**Screening results: defect formation energy, maximum shift of a host atom and outward shift of the neighbours for point defects in crystals that contain indium**

We ran PBE calculations in the unnamed plane-wave code for 9 point defects in crystals that contain indium. The table gives the resulting defect formation energy, maximum shift of a host atom and outward shift of the neighbours for each of them.

```
crystal    crystal structure                                                defect  defect formation energy (eV)  max. shift of a host atom (Å)  mean outward shift of neighbours (Å)
InPt5Pb               P4/mmm                          In vacancy, cell of 27 atoms                           2.5                          0.108                                 −0.10
InCu7O4                 C2/m             O vacancy (3-fold site), cell of 23 atoms                           2.3                          0.554                                 −0.25
Ta6In5              P6_3/mmc  In vacancy (next to 2 In and 6 Ta), cell of 43 atoms                           2.2                          0.164                                 −0.04
In3Sb2As              C222_1                          As vacancy, cell of 23 atoms                           2.1                          0.691                                 −0.03
GaInN2                   R3m   N vacancy (next to 3 Ga and 1 In), cell of 27 atoms                           2.1                          0.322                                  0.07
GaInSb2                P-4m2  Sb vacancy (next to 2 Ga and 2 In), cell of 23 atoms                           1.9                          1.007                                 −0.03
La6MgIn                   Cm            La vacancy (site 5 of 6), cell of 23 atoms                           1.4                          0.187                                 −0.04
Ga3In2Sb5                 C2     In-on-Ga antisite (site 1 of 2), cell of 30 atoms                           0.1                          0.140                                  0.13
AlInBiAs                  Pm     In-on-Al antisite (site 1 of 2), cell of 32 atoms                           0.1                          0.159                                  0.15
```

The largest outward shift of the neighbours belongs to the In-on-Al antisite in AlInBiAs and the smallest outward shift of the neighbours to the O vacancy in InCu7O4, with 0.15 Å and −0.25 Å respectively. Crystals with a larger outward shift of the neighbours mostly have a lower defect formation energy, though the trend is not strict. Not every crystal fits, though. The N vacancy in GaInN2 has an outward shift of the neighbours of 0.07 Å against −0.04 Å for the La vacancy in La6MgIn, but its defect formation energy, at 2.1 eV, is higher than the 1.4 eV of the La vacancy in La6MgIn. The 3 crystals that contain gallium have a mean outward shift of the neighbours of 0.06 Å, compared with −0.05 Å for the rest.

The defects are neutral, and their energies refer to atoms exchanged with the pure elements.